Calculated distance to the site's neighbours and change in volume per atom for 9 point defects in crystals that contain lead. Method: CHGNet 0.3.0. Code: the chgnet package.

| crystal | crystal structure | defect | mean distance to neighbours (Å) | change in volume (%) |
|---|---|---|---|---|
| SnPbSeS | Pmm2 | 25% P | 3.0335 | 0.8 |
| ZrTiPb2O6 | P4mm | 8.33% Cl | 2.5554 | 14.2 |
| ScTaPb2O6 | Pmm2 | 16.7% Cl | 2.9582 | 30.8 |
| CaMo2PbO8 | I-4 | 12.5% Cl | 2.5183 | 10.6 |
| Ga2PbO4 | Ama2 | 4.17% Br | 2.5981 | 6.3 |
| PdPb2 | I4/mcm | 25% Pt | 2.9923 | 0.2 |
| PbTiO3 | I4/m | 12.5% V | 1.9065 | -0.1 |
| SnPb4Te5 | R-3m | Bi-doped, cell of 30 atoms | 3.1681 | 0.0 |
| NbAlPb2O6 | Pmm2 | 16.7% N | 2.0298 | 1.1 |

ScTaPb2O6 with 16.7% Cl has the largest change in volume per atom in the table, 30.8 %. PbTiO3 with 12.5% V has the smallest, -0.1 %. In this table, change in volume per atom does not track distance to the site's neighbours in any visible way. Split the table. The 6 crystals that contain oxygen have a mean change in volume per atom of 10.5 %. The remaining ones have 0.3 %.